Using the unnamed code and PBEsol, we obtained the work function, surface energy, mean nearest-neighbour distance and density of states near the Fermi level of 9 films with (010) faces, listed in the table that follows.

```
crystal	crystal structure	film	work function (eV)	surface energy (J/m²)	mean nearest-neighbour distance (Å)	DOS within 0.2 eV of the Fermi level (states/eV per atom)
Fe3NiPdPt(010)	Amm2	3.7 Å	4.818	2.36	2.433	0.9
Ti3SeS2(010)	Cm	9.8 Å	3.708	1.79	2.424	0.8
PdPtSiGe(010)	Pmc2_1	6.1 Å	4.354	1.75	2.420	0.4
Rh2Sn(010)	Pnma	4.2 Å	4.729	1.73	2.636	1.1
Al2Cu(010)	Cmcm	5.8 Å	4.490	1.30	2.608	0.5
AgAu3(010)	C2/m	5.7 Å	4.846	1.23	2.756	0.4
LiTi2O4(010)	Imm2	4.0 Å	2.580	0.66	1.890	0.5
Cu2GeTe3(010)	Imm2	6.3 Å	4.756	0.39	2.499	0.4
Cu2GeS3(010)	Imm2	22.1 Å	4.817	0.39	2.223	0.1
```

Looking at the density of states near the Fermi level, the largest value belongs to Rh2Sn(010) (1.1 states/eV per atom) and the smallest to Cu2GeS3(010) (0.1 states/eV per atom). On the whole, the surface energy rises with the density of states near the Fermi level. LiTi2O4(010) and PdPtSiGe(010) run against this pattern. LiTi2O4(010) has the higher density of states near the Fermi level (0.5 states/eV per atom vs. 0.4 states/eV per atom), and still its surface energy, 0.66 J/m², is lower than the 1.75 J/m² found for PdPtSiGe(010). The mean density of states near the Fermi level is 0.3 states/eV per atom among the 3 entries that contain germanium and 0.7 states/eV per atom among those that do not.